## Minimum optical phonon frequency and mean nearest-neighbour distance of crystals that contain mercury

Here we collect 12 crystals that contain mercury together with their minimum optical phonon frequency and mean nearest-neighbour distance. Every value was calculated with PBE, using Quantum ESPRESSO 7.5.

\begin{tabular}{lrrr}
\hline
crystal & structure & min. optical phonon at Γ (cm⁻¹) & mean nearest-neighbour distance (Å) \\
\hline
AlInHgO4 & R3m & 34.9 & 2.019 \\
Fe3HgC & Pm-3m & 121.6 & 2.125 \\
HgRu3C & Pm-3m & 75.9 & 2.220 \\
Zn3HgS4 & P3m1 & 30.5 & 2.380 \\
ZnHgS2 & P3m1 & 38.1 & 2.417 \\
Mg3HgS4 & P3m1 & 33.4 & 2.485 \\
CdHgS2 & P3m1 & 31.5 & 2.580 \\
LiHgP & half-Heusler & 141.0 & 2.667 \\
Hg2TeS & P3m1 & 15.1 & 2.670 \\
CuAgHgI4 & P222 & 27.4 & 2.700 \\
HgTe & P3\_221 & 16.8 & 2.751 \\
Hg2TeSe & R3m & 19.7 & 2.754 \\
\hline
\end{tabular}

Of all the crystals in the table, Hg2TeSe has the largest mean nearest-neighbour distance, 2.754 Å, and AlInHgO4 the smallest, 2.019 Å. As a rule of thumb, a higher minimum optical phonon frequency goes with a smaller mean nearest-neighbour distance in this table, with some exceptions. LiHgP and AlInHgO4 go against this. Although LiHgP has the higher minimum optical phonon frequency of the two (141.0 cm⁻¹ and 34.9 cm⁻¹), its mean nearest-neighbour distance of 2.667 Å is larger than the 2.019 Å of AlInHgO4. Compare also Mg3HgS4 with Zn3HgS4: with 33.4 cm⁻¹ against 30.5 cm⁻¹, the minimum optical phonon frequency of Mg3HgS4 is higher, and still the mean nearest-neighbour distance of Mg3HgS4 is larger, at 2.485 Å against 2.380 Å for Zn3HgS4.